**Computed volume per atom and density for crystals of three elements**

We calculated the volume per atom and density of 11 crystals of three elements with PBE in the unnamed code. The table collects the results. The mean atomic mass follows from the formula and is not a calculated result.

```
crystal,structure,volume per atom (Å³),mean atomic mass (u),density (g/cm³)
WCl2F4,P-1,26.54,47,3.0
Mg2Si3N3,P3m1,13.09,22,2.8
NaTa3O3,P3m1,12.55,88,11.6
Al3B2As5,R3m,19.57,48,4.0
Zn3BH3,P-6m2,11.12,30,4.5
Ca9Mg2Si5,P1,29.14,34,2.0
Mg5CdSe6,P-3m1,21.37,59,4.6
YTaI6,P4/mmm,49.08,129,4.4
WMoGe4,P4/mmm,15.41,95,10.2
Al5GaAs6,P31m,23.53,55,3.8
Li5GaSb2,F-43m,42.32,43,1.7
```

The crystals with a higher mean atomic mass mostly also have a higher density. WCl2F4 runs against this tendency: its mean atomic mass is higher than that of Zn3BH3 (47 u vs. 30 u), but its density is lower (3.0 g/cm³ vs. 4.5 g/cm³).

Although the atoms of WCl2F4 are heavier than those of Zn3BH3, they occupy more room (26.54 Å³ against 11.12 Å³ per atom), which makes WCl2F4 the less dense of the two. Among these crystals, NaTa3O3 has the highest density, at 11.6 g/cm³, and Li5GaSb2 the lowest density, at 1.7 g/cm³.